**Crystals that contain iron: density of states near the Fermi level and maximum atomic orbital moment**

The table below contains 15 crystals that contain iron. For each of them it gives the density of states near the Fermi level and maximum atomic orbital moment, which were calculated with r2SCAN+SOC using VASP 6.6.1. The calculations use structures that had first been relaxed with r2SCAN.

<table>
<tr><th>crystal</th><th>DOS within 0.2 eV of the Fermi level (states/eV per atom)</th><th>max. orbital moment of an atom (μB)</th></tr>
<tr><td>TaFePb2O6 (P4/mmm)</td><td>0.11</td><td>0.027</td></tr>
<tr><td>Sr2TaFeO6 (P4/mmm)</td><td>0.14</td><td>0.032</td></tr>
<tr><td>Fe2PtSn (F-43m)</td><td>0.42</td><td>0.043</td></tr>
<tr><td>Fe2CoGe (F-43m)</td><td>0.66</td><td>0.046</td></tr>
<tr><td>Fe3As (Pm-3n)</td><td>0.58</td><td>0.053</td></tr>
<tr><td>FeTe (NiAs type)</td><td>0.90</td><td>0.054</td></tr>
<tr><td>Fe3As (Cu3Au type)</td><td>0.39</td><td>0.054</td></tr>
<tr><td>InFe (P6/mmm)</td><td>0.56</td><td>0.055</td></tr>
<tr><td>Fe3As (P6_3/mmc)</td><td>0.47</td><td>0.057</td></tr>
<tr><td>FeCo (CsCl type)</td><td>0.37</td><td>0.061</td></tr>
<tr><td>FeNiPt2 (P4/mmm)</td><td>0.61</td><td>0.070</td></tr>
<tr><td>ZnFeCo2 (Heusler)</td><td>0.84</td><td>0.070</td></tr>
<tr><td>FeS (rock salt)</td><td>1.11</td><td>0.080</td></tr>
<tr><td>Fe3Pt (Cu3Au type)</td><td>0.96</td><td>0.086</td></tr>
<tr><td>FeSe (rock salt)</td><td>1.60</td><td>0.110</td></tr>
</table>

The maximum atomic orbital moment ranges from 0.027 μB for TaFePb2O6 to 0.110 μB for FeSe. As a general tendency, the density of states near the Fermi level is higher where the maximum atomic orbital moment is larger. FeCo and Fe2CoGe go against this tendency. The maximum atomic orbital moment of FeCo (0.061 μB) is larger than that of Fe2CoGe (0.046 μB), yet its density of states near the Fermi level (0.37 states/eV per atom) is lower than the density of states near the Fermi level of Fe2CoGe (0.66 states/eV per atom). Another case is FeNiPt2, whose maximum atomic orbital moment of 0.070 μB is larger than the 0.054 μB of FeTe, while its density of states near the Fermi level, 0.61 states/eV per atom, is lower than the 0.90 states/eV per atom of FeTe.